# Table of shear modulus, volume per atom and bulk modulus for crystals of four elements

Calculations with PET-OMat-S, performed in UPET 0.3.1, provide the shear modulus, volume per atom and bulk modulus of 9 crystals of four elements, which are shown in the table.

| crystal | structure | shear modulus (GPa) | volume per atom (Å³) | bulk modulus (GPa) |
|---|---|---|---|---|
| CdAg2SiTe4 | Aem2 | 11.7 | 32.8 | 34.88 |
| AlInFe2Cu2 | P-6m2 | 37.4 | 13.9 | 110.88 |
| AlGa4In3Sb8 | Pm | 22.8 | 32.4 | 41.02 |
| Zn2CdHgO4 | P3m1 | 25.1 | 14.9 | 98.05 |
| Al2Fe6Si3Sn | P3m1 | 89.0 | 14.2 | 158.94 |
| MnCoRu2O6 | R3 | 57.2 | 10.8 | 183.76 |
| LiLu4GaS8 | F-43m | 25.3 | 23.0 | 55.57 |
| TiNiRuSi2 | I-4m2 | 60.0 | 14.1 | 175.03 |
| NbAlPb2O6 | P4/mmm | 94.9 | 12.7 | 168.19 |

The volume per atom and the bulk modulus tend to move in opposite directions: most crystals with a larger volume per atom have a lower bulk modulus. Not every pair follows this rule. With 14.2 Å³ against 13.9 Å³, Al2Fe6Si3Sn has a larger volume per atom than AlInFe2Cu2, but its bulk modulus is higher: 158.94 GPa compared with 110.88 GPa. A similar volume per atom does not guarantee a similar bulk modulus. For AlInFe2Cu2 the two values are 13.9 Å³ and 110.88 GPa, and for TiNiRuSi2 they are 14.1 Å³ and 175.03 GPa.